**Density and volume per atom in a set of crystals that contain thallium**

The table below lists density and volume per atom for 12 crystals that contain thallium, calculated with r2SCAN in VASP 6.6.1.

```
crystal                     density (g/cm³)  volume per atom (Å³)
TlAuPd2 (Pm-3m)                      14.625                  17.4
AlTl3 (P-6m2)                         9.717                  27.3
TlCuO2 (P-4m2)                        8.698                  14.3
SrNbTlWO6 (F-43m)                     8.508                  13.0
CaTl2Sn (P4/mmm)                      8.494                  27.7
RbTlO2 (R-3m)                         7.918                  16.9
TlHgBr3 (cubic perovskite)            6.319                  33.9
Tl2SiF6 (Fm-3m)                       6.133                  16.6
CsTlF3 (Fm-3m)                        5.980                  21.9
ScAlTl2F8 (I4/mmm)                    5.572                  15.7
TlFeAg2S4 (I-4)                       5.388                  23.3
Mg10InTl (C2)                         3.462                  22.5
```

Of all entries, TlHgBr3 shows the largest volume per atom (33.9 Å³) and SrNbTlWO6 the smallest (13.0 Å³). Across these crystals, the volume per atom does not follow the density in any obvious way. To get the density in g/cm³, take the mean atomic mass in u, divide it by the volume per atom in Å³, and multiply by 1.6605. SrNbTlWO6 and CaTl2Sn have nearly the same density (8.508 g/cm³ and 8.494 g/cm³), but their volumes per atom differ clearly, 13.0 Å³ against 27.7 Å³. The 3 crystals that contain oxygen have a mean volume per atom of 14.7 Å³, the others one of 22.9 Å³.